Table of effective hole mass, effective electron mass and band gap for crystals of three elements

Here you find calculated effective hole mass, effective electron mass and band gap for 7 crystals of three elements. The method is PBE, and the program is VASP. The structures used here come from an earlier relaxation with PBEsol, which is another method. The column with mean atomic mass is not a result of the calculations. It follows directly from the formula.

```
crystal  structure  hole mass (mₑ)  mean atomic mass (u)  electron mass (mₑ)  band gap (eV)
SiPbC2        P3m1            0.32                    65                0.15          0.746
Mg2HgS3       P3m1            0.35                    58                0.16          0.744
BaGeO3    P6_3/mmc            2.29                    52                0.36          3.660
Si2As2O     Cmc2_1            0.61                    44                0.39          1.055
SrCaO2        Pnma            1.31                    40                0.58          3.233
ZrSiC2          Cm            0.52                    36                0.61          0.464
GaBP2          R3m            0.26                    36                0.32          0.396
```

Crystals with a larger effective hole mass tend to have a larger band gap as well. The trend is not strict. For ZrSiC2 the effective hole mass is 0.52 mₑ, for SiPbC2 it is 0.32 mₑ. So ZrSiC2 has the larger effective hole mass. But the band gap of ZrSiC2 (0.464 eV) is smaller than that of SiPbC2 (0.746 eV). Group the crystals by whether they contain oxygen. The 3 that do have a mean band gap of 2.649 eV. Those that do not have a mean of 0.588 eV.